Transverse speed of sound and elastic constant C33 for a set of crystals that contain aluminium

For 14 crystals that contain aluminium, the table gives the transverse speed of sound and elastic constant C33 as calculated with LDA. The calculations were run in CP2K.

```
crystal             transverse speed of sound (km/s)  C33 (GPa)
Al2HgTe4 (P-42m)                               1.761       50.7
AlGaAg2S4 (I-4)                                2.241       94.0
Al3Bi2As (P3m1)                                2.270      107.3
Al2GaSb3 (P3m1)                                2.622      112.0
ZnAl2SiAs4 (I-42m)                             3.220      116.6
AlGa2SbAs2 (P3m1)                              2.764      133.2
Al2GaSbAs2 (P3m1)                              2.900      134.6
AlGa2SbP2 (P3m1)                               3.102      153.9
GaAlAs2 (P3m1)                                 3.064      159.1
AlInP2 (P3m1)                                  3.224      162.0
AlInS3 (P6_3/mmc)                              2.957      173.3
AlGaS3 (R3c)                                   3.570      180.5
AlGa2N3 (I-4m2)                                4.655      284.8
Al3BiO6 (R3)                                   3.938      330.0
```

Al3BiO6 has the highest elastic constant C33 in the table, 330.0 GPa, and Al2HgTe4 the lowest, 50.7 GPa. On the whole, the elastic constant C33 tends to be higher where the transverse speed of sound is higher. ZnAl2SiAs4 and AlInS3 go against this. The transverse speed of sound of ZnAl2SiAs4 is higher (3.220 km/s against 2.957 km/s), but its elastic constant C33 is lower than that of AlInS3 (116.6 GPa against 173.3 GPa).

These results don't settle whether the crystals can be made. Some of them exist only on paper.